The following 7 crystals that contain tungsten are shown with mean nearest-neighbour distance, degree of spin polarisation near the Fermi level and maximum atomic spin moment. The calculations used PBE and were run in GPAW. The mean atomic mass needs no calculation. The formula alone fixes it.

| crystal | mean nearest-neighbour distance (Å) | degree of spin polarisation (%) | mean atomic mass (u) | max. spin moment of an atom (μB) |
|---|---|---|---|---|
| AlFe2W (Heusler) | 2.5393 | 90 | 81 | 0.540 |
| AlCo6W (P-6m2) | 2.5023 | 58 | 71 | 1.040 |
| CrWN2 (P-6m2) | 2.1254 | 52 | 66 | 1.266 |
| CrAgWS4 (P2/m) | 2.3816 | 42 | 67 | 2.148 |
| CrGa8W (C2/m) | 2.6741 | 13 | 79 | 1.876 |
| VWSb2 (P-6m2) | 2.7154 | 8 | 120 | 0.423 |
| CoNiW2 (P4/mmm) | 2.6149 | 0 | 121 | 0.846 |

Most pairs of crystals follow one pattern. The one with the larger mean nearest-neighbour distance also has the higher mean atomic mass. Compare CrGa8W and AlFe2W. The mean nearest-neighbour distance is larger for CrGa8W (2.6741 Å) than for AlFe2W (2.5393 Å). The mean atomic mass is lower for CrGa8W (79 u) than for AlFe2W (81 u).